## Maximum atomic spin moment and maximum gap near the Fermi level computed for point defects in crystals that contain silicon

For 7 point defects in crystals that contain silicon, the maximum atomic spin moment and maximum gap near the Fermi level were calculated at the vdW-DF-C09 level using SIESTA 5.4.2. The results are collected in the following table. The crystal structures were relaxed beforehand with PBEsol.

```
crystal    crystal structure                                               defect  max. spin moment of an atom (μB)  max. gap near the Fermi level (eV)
SiC                 wurtzite                     H interstitial, cell of 49 atoms                              0.41                                1.37
Mg2SiO4               spinel                                               25% Ga                              0.15                                4.38
TiSiN2O                   Cc  N vacancy (next to 2 Si and 1 Ti), cell of 29 atoms                              0.43                                1.62
Y2Si2O7                 C2/m                           Sb-doped, cell of 33 atoms                              0.33                                2.59
Mg4SiGeO8                I-4                         Mg vacancy, cell of 27 atoms                              0.34                                3.70
Mg2TiSiO6                 R3                           In-doped, cell of 40 atoms                              0.12                                3.22
SiO2                  C222_1                         Si vacancy, cell of 35 atoms                              0.79                                2.28
```

Crystals with a larger maximum gap near the Fermi level tend to have a smaller maximum atomic spin moment. The trend does not hold for every pair. The Si vacancy in SiO2 has the larger maximum gap near the Fermi level (2.28 eV against 1.37 eV), yet its maximum atomic spin moment is larger than that of the H interstitial in SiC (0.79 μB against 0.41 μB). Averaged over the 3 crystals that contain magnesium, the maximum gap near the Fermi level is 3.77 eV, compared with 1.96 eV for the remaining crystals. At one end of the maximum gap near the Fermi level range stands Mg2SiO4 with 25% Ga with 4.38 eV. At the other end stands the H interstitial in SiC with 1.37 eV.